The following table gives calculated values of formation energy, band gap and mean nearest-neighbour distance for 6 crystals of space group Cmcm that contain nitrogen. All calculations used WC and were run in SIESTA.

| crystal | formation energy (eV/atom) | band gap (eV) | mean nearest-neighbour distance (Å) |
|---|---|---|---|
| Mg3VN3 | -1.1289 | 0.5 | 1.963 |
| Ca2InN | -0.9593 | 0.0 | 2.503 |
| Ca2AuN | -1.0038 | 0.0 | 2.496 |
| Ca3VN3 | -1.4303 | 0.6 | 2.072 |
| VPb3N3 | -0.0037 | 0.0 | 2.130 |
| Ta3N5 | -1.4182 | 1.1 | 1.995 |

The largest mean nearest-neighbour distance in the table belongs to Ca2InN, with 2.503 Å. The smallest belongs to Mg3VN3, with 1.963 Å. The band gap and the mean nearest-neighbour distance tend to run in opposite directions: where the band gap is larger, the mean nearest-neighbour distance is usually smaller. Compare Ca3VN3 and Mg3VN3: the band gap is 0.6 eV for Ca3VN3 and 0.5 eV for Mg3VN3, so Ca3VN3 has the larger band gap. Its mean nearest-neighbour distance, however, is larger: 2.072 Å against 1.963 Å.